### Calculated net spin moment per atom and formation energy for crystals of four elements

VASP 6.6.1 was used with PBE+U to calculate net spin moment per atom and formation energy. The calculations cover 13 crystals of four elements. The table below gives the results.

| crystal | net moment per atom (μB) | formation energy (eV/atom) |
|---|---|---|
| Sr5V2CrO10 (Cm) | 0.000 | −2.85 |
| Ba3NbCoO7 (Aea2) | 0.000 | −2.83 |
| Na2Co2B2O7 (P-31c) | 0.615 | −2.01 |
| BaV2Ga2O7 (P1) | 0.333 | −2.37 |
| Ga4Ni3B3O15 (P1) | 0.120 | −1.89 |
| Sr3Co2MoO9 (P6_3/mmc) | 0.000 | −2.38 |
| NaV3Mn4O12 (Im-3) | 1.000 | −2.08 |
| BaVB2O6 (R-3) | 0.100 | −2.92 |
| ZnFeC2O6 (P-1) | 0.400 | −1.81 |
| SrCa2Mn2O6 (I4/mmm) | 0.000 | −2.65 |
| Cr2AgPbF9 (C2/c) | 0.000 | −2.70 |
| Mg2V2FeO8 (Cmce) | 0.308 | −2.53 |
| RbV2CrO7 (P2/c) | 0.273 | −2.37 |

Of the crystals in the table, 3 contain strontium. Their mean net spin moment per atom is 0.000 μB. For the rest the mean is 0.315 μB. In this table, a higher formation energy tends to go with a larger net spin moment per atom. The tendency has exceptions. Compare Ga4Ni3B3O15 with BaV2Ga2O7. The formation energy is −1.89 eV/atom for Ga4Ni3B3O15 and −2.37 eV/atom for BaV2Ga2O7, so it is higher for Ga4Ni3B3O15. The net spin moment per atom is 0.120 μB for Ga4Ni3B3O15 and 0.333 μB for BaV2Ga2O7, which is smaller for Ga4Ni3B3O15. Whether each crystal can be made is not determined by calculations of this kind. Some are known only on paper.